Data set: density of states near the Fermi level and change in volume per atom of point defects in crystals that contain selenium

For 13 point defects in crystals that contain selenium, we report the density of states near the Fermi level and change in volume per atom as obtained from calculations with rVV10, run in the unnamed plane-wave code.

\begin{tabular}{lrrrr}
\hline
crystal & crystal structure & defect & DOS within 0.4 eV of the Fermi level (states/eV per atom) & change in volume (\%) \\
\hline
Nb2PdSe2S4 & C2/m & Au-doped, cell of 45 atoms & 0.22 & 0.51 \\
Pt5Se8S2 & Cm & Bi-doped, cell of 30 atoms & 0.27 & 3.17 \\
TaSn2Se4S2 & P3m1 & N-doped, cell of 36 atoms & 0.31 & -0.52 \\
Zr2TiSe4S2 & P3m1 & Ta-doped, cell of 36 atoms & 0.37 & -1.32 \\
Hf2TiTaSe8 & C2/m & P-doped, cell of 36 atoms & 0.37 & -0.17 \\
TaMo4Se10 & P1 & V-doped, cell of 30 atoms & 0.39 & -0.19 \\
ZrSe3 & P2\_1/m & 16.7\% Bi & 0.40 & 4.05 \\
TiSe2 & CdI2 type & Pb-doped, cell of 27 atoms & 0.41 & 3.88 \\
Bi3Se4 & R-3m & Br-doped, cell of 28 atoms & 0.46 & 1.04 \\
NbWSeS3 & Cm & Te-doped, cell of 24 atoms & 0.48 & 1.52 \\
NbWSe4 & P-6m2 & Fe-doped, cell of 24 atoms & 0.54 & -0.72 \\
VSe2 & CdI2 type & Bi-doped, cell of 27 atoms & 0.70 & 1.65 \\
TiNbSe & P4/nmm & Te-doped, cell of 24 atoms & 0.70 & 2.24 \\
\hline
\end{tabular}

No clear trend connects the change in volume per atom with the density of states near the Fermi level here. Splitting the table into the 5 crystals that contain sulfur and all others gives mean densities of states near the Fermi level of 0.33 states/eV per atom and 0.50 states/eV per atom, respectively.